The table lists density and volume per atom for 10 crystals of two elements, calculated at the BLYP+D4 level with the unnamed plane-wave code. The mean atomic mass needs no calculation of the crystal and is derived from the formula alone.

| crystal | density (g/cm³) | mean atomic mass (u) | volume per atom (Å³) |
|---|---|---|---|
| TlBr (CsCl type) | 6.6 | 142 | 35.54 |
| Bi2Se3 (R-3m) | 7.6 | 131 | 28.70 |
| NaBi (P4/mmm) | 6.8 | 116 | 28.32 |
| SbAs (R3m) | 6.2 | 98 | 26.16 |
| MoTe2 (P6_3/mmc) | 7.7 | 117 | 25.20 |
| ZnS (wurtzite) | 4.1 | 49 | 19.75 |
| MgS (rock salt) | 2.7 | 28 | 17.27 |
| TiCo (CsCl type) | 6.8 | 53 | 13.12 |
| NiO (rock salt) | 6.6 | 37 | 9.44 |
| BN (wurtzite) | 3.5 | 12 | 5.90 |

The volumes per atom span 5.90 Å³ (BN) to 35.54 Å³ (TlBr). A larger volume per atom generally goes with a higher mean atomic mass across these crystals. NaBi and MoTe2 go against this tendency: NaBi has the larger volume per atom (28.32 Å³ against 25.20 Å³), yet its mean atomic mass is lower (116 u against 117 u).